## Films that contain phosphorus, computed surface energy and mean nearest-neighbour distance

Below are 7 films that contain phosphorus. For each, surface energy and mean nearest-neighbour distance were calculated with SevenNet-0, using SevenNet.

```
crystal	crystal structure	film	surface energy (J/m²)	mean nearest-neighbour distance (Å)
ZnSiP2(110)	I-42d	3.8 Å	0.53	2.2271
In5AsP2N2(100)	I-4m2	5.9 Å	0.52	2.3318
LaCo2P2(101)	I4/mmm	3.5 Å	1.14	2.3569
NbMnP(010)	Pnma	7.1 Å	2.13	2.3832
AlP(11-20)	NiAs type	10.7 Å	0.62	2.4607
AlIn4Sb2P3(010)	R3m	4.3 Å	0.36	2.5451
NaSrP(10-10)	P-62m	20.0 Å	0.53	2.9575
```

The mean nearest-neighbour distance varies without clear relation to the surface energy. For In5AsP2N2(100) and NaSrP(10-10), the surface energy is close: 0.52 J/m² and 0.53 J/m². The mean nearest-neighbour distance, however, is 2.3318 Å for In5AsP2N2(100) and 2.9575 Å for NaSrP(10-10).